Volume per atom, formation energy and density of crystals of space group P4/mmm that contain rhodium

We calculated the volume per atom, formation energy and density of 11 crystals of space group P4/mmm that contain rhodium with r2SCAN. The runs were done in the unnamed code. The table shows the results.

| crystal | volume per atom (Å³) | formation energy (eV/atom) | density (g/cm³) |
|---|---|---|---|
| AlCuRh2 | 12.923 | -0.5655 | 9.519 |
| Al4CuRh5 | 13.096 | -0.9520 | 8.698 |
| Al2RhRu | 13.211 | -0.9810 | 8.105 |
| TaAl5Rh4 | 13.861 | -0.9863 | 8.715 |
| AlRh2W | 13.886 | -0.6445 | 12.456 |
| Ti4NiRh5 | 14.245 | -0.7022 | 8.914 |
| NbAlRh2 | 14.435 | -0.8389 | 9.367 |
| Al5RhMo2 | 14.824 | -0.2742 | 6.017 |
| Pt5Rh | 15.029 | -0.0099 | 19.858 |
| NbRh | 15.630 | -0.4539 | 10.402 |
| In6Rh | 23.877 | -0.1440 | 7.867 |

The volume per atom ranges from 12.923 Å³ for AlCuRh2 to 23.877 Å³ for In6Rh. The volume per atom and the formation energy tend to rise together. A larger volume per atom mostly goes with a higher formation energy. Compare TaAl5Rh4 and AlCuRh2. TaAl5Rh4 has a larger volume per atom, 13.861 Å³ against 12.923 Å³. Yet its formation energy is lower, -0.9863 eV/atom against -0.5655 eV/atom.